# Lattice parameter a and degree of spin polarisation near the Fermi level of crystals of space group R3

The calculations cover 6 crystals of space group R3. They were run with PBEsol in VASP. The table collects the resulting lattice parameter a and degree of spin polarisation near the Fermi level.

```
crystal	a (Å)	degree of spin polarisation (%)
LaInNi2O6	5.313	14.6
MnCo3Sn3Pb	7.152	47.8
MnCo3Ge3Pb	6.644	53.9
MnCo3Si3Pb	6.431	59.7
NiCu2WO6	5.048	69.4
Ti2MnCoO6	4.986	96.9
```

- The degree of spin polarisation near the Fermi level and the lattice parameter a tend to move in opposite directions. A higher degree of spin polarisation near the Fermi level mostly comes with a smaller lattice parameter a.
- Compare MnCo3Ge3Pb with LaInNi2O6. The degree of spin polarisation near the Fermi level of MnCo3Ge3Pb is higher, 53.9 % against 14.6 %. But the lattice parameter a of MnCo3Ge3Pb is larger, 6.644 Å against 5.313 Å.
- The highest degree of spin polarisation near the Fermi level in the table is that of Ti2MnCoO6. The lowest is that of LaInNi2O6.
- In MnCo3Si3Pb 59.7 %, MnCo3Ge3Pb 53.9 %, MnCo3Sn3Pb 47.8 %, one element moves down its group. At each step the degree of spin polarisation near the Fermi level decreases.

These results do not tell us which crystals can be made. Some of the crystals exist only on paper.